**Mean nearest-neighbour distance and density of crystals that contain copper from calculation**

The table lists 12 crystals that contain copper with their mean nearest-neighbour distance and density, calculated with PBEsol in GPAW 26.7.0. The mean atomic mass needs no calculation beyond the formula itself.

| crystal | structure | mean nearest-neighbour distance (Å) | density (g/cm³) | mean atomic mass (u) |
|---|---|---|---|---|
| AlCuBrN | R3m | 2.0503 | 4.7 | 46.1 |
| KMnCu3S4 | P-43m | 2.2983 | 3.7 | 45.9 |
| CuSnO2 | P4/nmm | 2.0908 | 5.6 | 53.6 |
| VCu3S4 | P-43m | 2.2348 | 4.0 | 46.2 |
| CuHg4As3 | P-6m2 | 2.7410 | 10.2 | 136.3 |
| Ti2AlCu | P3m1 | 2.6587 | 5.1 | 46.6 |
| Cu4Pd | P4_2/m | 2.5322 | 9.9 | 72.1 |
| MnCu2PtS4 | Fmm2 | 2.1918 | 6.1 | 63.2 |
| MgFeCuMo | P4mm | 2.5805 | 7.1 | 59.9 |
| LuYCu2 | Heusler | 2.9309 | 8.4 | 97.7 |
| Al6Ni2CuPt3 | Cmmm | 2.5809 | 9.6 | 77.3 |
| CuSiBiS | R3m | 2.3232 | 6.1 | 83.2 |

The density ranges from 3.7 g/cm³ for KMnCu3S4 to 10.2 g/cm³ for CuHg4As3. Crystals with a higher density mostly have a higher mean atomic mass as well. For Cu4Pd and LuYCu2, the density is 9.9 g/cm³ and 8.4 g/cm³, and the mean atomic mass is 72.1 u and 97.7 u. Here the crystal with the higher density has the lower mean atomic mass, against the tendency. The heavier atoms of LuYCu2 do not make it denser than Cu4Pd, because they are spread over more space. Its volume per atom, 19.4 Å³, exceeds the 12.2 Å³ of Cu4Pd, and density is mass divided by volume per atom. Of the crystals listed, 4 contain sulfur. Their mean density is 5.0 g/cm³, compared with 7.6 g/cm³ for the others.